# Minimum direct gaps computed for crystals of three elements

Listed below are the minimum direct gaps of 15 crystals of three elements, as calculated using PBE and the GPAW 26.7.0 code. The crystal structures had previously been relaxed with PBEsol. The mean atomic mass is not a calculated quantity but follows directly from the chemical formula.

```
crystal   structure  mean atomic mass (u)  minimum direct gap (eV)
NaInTe2      I4/mcm                  98.3                      0.8
Ag2SeBr6      Fm-3m                  86.0                      0.9
GaAgSe2       I-42d                  83.9                      0.3
Ag6ICl5        Cmmm                  79.3                      2.4
AlGaSe3          Cm                  66.7                      1.0
Pb2OF5         C2/m                  65.7                      1.5
Hf3SiO8        C2/m                  57.6                      2.9
TaNbO5       Pmc2_1                  50.6                      2.7
Mg3Zn2S5       Immm                  36.4                      1.4
AlGa2N3       I-4m2                  34.7                      2.5
AlGa3O6          Pm                  33.2                      2.3
Sc2Cl3F3      P-6m2                  31.7                      2.2
SrSi6N8        Imm2                  24.5                      3.6
ScAlO3       I4/mcm                  24.0                      2.8
LiHS         Pmc2_1                  13.3                      3.5
```

The largest minimum direct gap in the table is that of SrSi6N8, at 3.6 eV, whereas GaAgSe2, at 0.3 eV, has the smallest. For most of the crystals, a higher mean atomic mass goes together with a smaller minimum direct gap. One departure from the trend involves Hf3SiO8 and Sc2Cl3F3: Hf3SiO8 has the higher mean atomic mass of the two (57.6 u versus 31.7 u) but the larger minimum direct gap (2.9 eV versus 2.2 eV). The mean minimum direct gap is 0.7 eV for the 3 crystals that contain selenium and 2.4 eV for the rest of the set.